VASP 6.6.1 calculations with LDA gave the density, effective electron mass and refractive index of the 11 crystals that contain tin tabulated below.

| crystal | structure | density (g/cm³) | electron mass (mₑ) | long-wavelength refractive index |
|---|---|---|---|---|
| SnO2 | Fd-3m | 2.95 | 0.27 | 1.63 |
| SnO2 | P3_221 | 5.69 | 0.25 | 2.11 |
| Zr2GeSnO8 | Immm | 6.01 | 0.39 | 2.18 |
| SiGeSnN4 | P2_1/m | 5.11 | 0.30 | 2.26 |
| GeSnO3 | Amm2 | 6.12 | 0.37 | 2.31 |
| SnSiO3 | Amm2 | 5.09 | 0.46 | 2.35 |
| K2SnAs2S6 | P-3 | 3.37 | 0.49 | 2.56 |
| TiSnPb2O6 | P4mm | 8.79 | 0.49 | 2.60 |
| TiSnPb2O6 | I4/m | 9.05 | 0.33 | 2.67 |
| K2SnBiAsS6 | P3 | 4.03 | 0.65 | 2.68 |
| Si3SnC4 | P-43m | 4.57 | 0.58 | 2.80 |

Where the refractive index is higher, the effective electron mass is mostly larger as well. TiSnPb2O6 (I4/m) is an exception: its refractive index is higher than that of SnSiO3 (2.67 against 2.35), yet its effective electron mass is smaller (0.33 mₑ against 0.46 mₑ). Compared with measurement, LDA usually gives slightly smaller volumes and hence slightly higher densities.